This table covers 12 crystals that contain lanthanum. Listed are Poisson's ratio, shear modulus and transverse speed of sound, calculated at the PET-OMat-S level with UPET.

| crystal | structure | Poisson's ratio | shear modulus (GPa) | transverse speed of sound (km/s) |
|---|---|---|---|---|
| La4AlFe3O12 | Im-3m | 0.069 | 95 | 3.81 |
| LaMnBiO | P4/nmm | 0.144 | 41 | 2.38 |
| LaCdGe | P-6m2 | 0.233 | 37 | 2.31 |
| LiLaVAs2 | Pmmm | 0.237 | 44 | 2.75 |
| La5As4P | Immm | 0.258 | 37 | 2.52 |
| Cs3LaLu2S6 | C2/m | 0.259 | 23 | 2.15 |
| LaSi6 | Cmcm | 0.287 | 41 | 3.23 |
| La2ZnAg | P4/mmm | 0.297 | 21 | 1.76 |
| LaPtBi | half-Heusler | 0.307 | 35 | 1.80 |
| La2Ir2I | P6_3/mmc | 0.325 | 23 | 1.60 |
| LaMg2Co9 | R-3m | 0.340 | 40 | 2.35 |
| LaPt2Si | R-3m | 0.377 | 32 | 1.67 |

Crystals with a higher Poisson's ratio mostly have a lower transverse speed of sound. LaSi6 and LaCdGe do not fit this pattern. Poisson's ratio is higher for LaSi6 (0.287 against 0.233), while its transverse speed of sound is higher (3.23 km/s against 2.31 km/s). The same deviation appears for LaMg2Co9 and La2ZnAg. With 0.340 against 0.297, the Poisson's ratio of LaMg2Co9 is higher. Its transverse speed of sound, 2.35 km/s, is nevertheless higher than that of La2ZnAg, 1.76 km/s. The highest Poisson's ratio in the table belongs to LaPt2Si at 0.377, the lowest to La4AlFe3O12 at 0.069.